Comparing substitution energy, maximum atomic spin moment and gap between filled and empty levels in rhenium-doped crystals

Here we have 8 rhenium-doped crystals, and for each one the table lists the substitution energy, maximum atomic spin moment and gap between filled and empty levels, all calculated with PBEsol in the unnamed plane-wave code.

```
crystal	crystal structure	defect	substitution energy (eV)	max. spin moment of an atom (μB)	gap between filled and empty levels (eV)
ZnS	wurtzite	Re-doped, cell of 48 atoms	5.0	0.39	0.000
GeTe	R3m	Re-doped, cell of 54 atoms	2.8	0.41	0.000
Si3N4	P31c	Re-doped, cell of 28 atoms	5.8	0.44	0.151
ZnTe	zinc blende	Re-doped, cell of 32 atoms	4.7	0.49	0.000
SiO2	P4_2/mnm	Re-doped, cell of 48 atoms	6.5	0.50	0.218
TaInO4	P2/c	Re-doped, cell of 24 atoms	5.7	0.93	0.233
PbTiO3	P4mm	Re-doped, cell of 40 atoms	4.1	1.29	0.122
Rb3Cr2Cl9	P6_3/mmc	Re-doped, cell of 28 atoms	3.0	2.55	0.294
```

Averaging the gap between filled and empty levels over the 3 crystals that contain oxygen gives 0.191 eV. Over the others it gives 0.089 eV. As a rough rule in this table, a larger gap between filled and empty levels goes along with a larger maximum atomic spin moment, with some exceptions. Not every pair fits. With 0.218 eV, Re-doped SiO2 has a larger gap between filled and empty levels than Re-doped PbTiO3 (0.122 eV), and still its maximum atomic spin moment of 0.50 μB is smaller than that of Re-doped PbTiO3, 1.29 μB.

Here we treat the defects as neutral, and the energies assume atoms are exchanged with the pure elements.